Below are 15 crystals of space group Cm with their effective electron mass, minimum direct gap and effective hole mass. The values come from r2SCAN calculations in the unnamed code. The geometries used here come from relaxations with PBE.

```
crystal	electron mass (mₑ)	minimum direct gap (eV)	hole mass (mₑ)
GaAlSb2	0.086	0.63	0.14
Bi2Sb2Te5Se	0.146	0.64	0.30
Si7Ge8Sn	0.286	0.69	0.14
GaIn5P6	0.072	0.97	0.16
AlGa2In3P6	0.134	1.23	0.26
Zn4Te2SeS	0.131	1.44	0.26
Al5Sb2As2P	0.363	1.45	0.35
Si2SnC3	0.313	1.63	0.44
MgZn3O4	0.242	1.68	0.81
In8TeSeS6	0.450	1.80	0.86
MgZnO2	0.289	2.37	0.97
GaAlN2	0.251	3.23	0.66
MgSnBi2O6	0.633	3.57	1.60
Lu2TaPO8	1.320	3.80	2.95
ZrHfGe2O8	0.611	4.34	3.40
```

The effective electron mass and the effective hole mass tend to rise together. Compare Si7Ge8Sn with Bi2Sb2Te5Se: the effective electron mass is 0.286 mₑ and 0.146 mₑ respectively, so Si7Ge8Sn has the larger effective electron mass, yet its effective hole mass is smaller (0.14 mₑ against 0.30 mₑ). The mean effective electron mass is 0.619 mₑ over the 5 crystals that contain oxygen and 0.223 mₑ over the remainder. At 1.320 mₑ, the effective electron mass of Lu2TaPO8 is the largest in the table. That of GaIn5P6, 0.072 mₑ, is the smallest.